For 9 crystals that contain strontium, the table gives the volume per atom and density of states near the Fermi level that PBEsol calculations in GPAW yield.

| crystal | structure | volume per atom (Å³) | DOS within 0.2 eV of the Fermi level (states/eV per atom) |
|---|---|---|---|
| SrCo2Ge2 | I4/mmm | 16.99 | 0.46 |
| SrRh2P2 | I4/mmm | 17.98 | 0.61 |
| SrYCo4C4 | F222 | 11.29 | 0.69 |
| SrIn3 | P6_3/mmc | 27.10 | 0.60 |
| BaSrPb2O6 | P4/mmm | 15.35 | 0.27 |
| SrYIr4C4 | F222 | 14.00 | 0.44 |
| SrCu4As2 | R-3m | 16.54 | 0.24 |
| KSrFe4As4 | C2/m | 18.08 | 0.81 |
| SrMgSi | P4/nmm | 25.21 | 0.10 |

Of all entries, KSrFe4As4 has the highest density of states near the Fermi level, at 0.81 states/eV per atom, and SrMgSi the lowest density of states near the Fermi level, at 0.10 states/eV per atom. Across the table, the volume per atom and the density of states near the Fermi level vary without any evident connection.